# Computed change in volume per atom, density of states near the Fermi level and distance to the site's neighbours for point defects in crystals that contain copper

The following table holds change in volume per atom, density of states near the Fermi level and distance to the site's neighbours of 13 point defects in crystals that contain copper, as computed with PBE in Quantum ESPRESSO 7.5.

```
crystal      crystal structure                      defect  change in volume (%)  DOS within 0.4 eV of the Fermi level (states/eV per atom)  mean distance to neighbours (Å)
AlCuPt2                 P4/mmm                      25% Ag                  2.63                                                        0.2                           2.7816
Hf2Al3Cu                  R-3m  In-doped, cell of 24 atoms                  1.60                                                        0.7                           2.6984
LiCu2P2                 I4/mmm                       10% S                  1.21                                                        0.2                           2.4128
Ni3Cu2AgSn2               Cmmm                      25% Zn                  1.17                                                        0.4                           2.7786
Sr2CuO4                 I4/mmm   N-doped, cell of 35 atoms                  1.07                                                        0.5                           1.8384
Al5CuWMo                P4/mmm  Nb-doped, cell of 32 atoms                  0.77                                                        0.2                           2.7364
CuAu2Pd3Sn6              P-3m1                      25% Ga                  0.16                                                        0.4                           2.8197
ZnCu                 CsCl type  Al-doped, cell of 32 atoms                  0.15                                                        0.3                           2.5574
Cu2NF                    P-4m2                     12.5% C                 -0.29                                                        0.4                           1.8946
CuO                   P4_2/mmc                     6.25% N                 -0.48                                                        0.6                           1.9128
InCu4Au3Sn4               P4mm  Pd-doped, cell of 24 atoms                 -1.07                                                        0.4                           2.8591
CuAu5Sn6                 P-3m1                      20% Pd                 -2.55                                                        0.4                           2.8034
Cu5AgSn2                  Pmm2                      25% Ga                 -3.00                                                        0.3                           2.7706
```

For this set, knowing the distance to the site's neighbours tells us little about the density of states near the Fermi level. The distance to the site's neighbours spans from 1.8384 Å for N-doped Sr2CuO4 to 2.8591 Å for Pd-doped InCu4Au3Sn4.